Calculated band gaps of crystals that contain zinc

The table lists the band gaps of 11 crystals that contain zinc, calculated with PBEsol in GPAW 26.7.0. The geometries used here were relaxed with PBE in a separate step. Only the mean atomic mass is not a calculated value. It is derived from the formula.

```
crystal      structure  band gap (eV)  mean atomic mass (u)
Mg7ZnO8           P2/m           3.56                    23
Zn2GeSnO6         Ima2           1.69                    42
InGaZnO4           R3m           1.00                    45
ZnS          rock salt           0.00                    49
Mg4Zn4TeSe7         Pm           0.92                    65
Mg3ZnTe4         P-43m           1.71                    81
Mg4Zn4Te7Se         Pm           1.04                    83
Zn2Cd2TeSe3       Pmm2           0.31                    90
Zn3CdTe3S         Pmm2           0.45                    90
Zn3Hg5SeS7        P3m1           0.00                    94
ZnAg3             Cmmm           0.00                    97
```

There is a general tendency for the band gap to be smaller in crystals where the mean atomic mass is higher. The tendency does not hold for Mg3ZnTe4 and InGaZnO4. With a mean atomic mass of 81 u against 45 u, Mg3ZnTe4 still has a band gap of 1.71 eV, which is larger than the 1.00 eV of InGaZnO4. Among the 3 crystals that contain oxygen, the band gap averages 2.08 eV. The other crystals average 0.55 eV.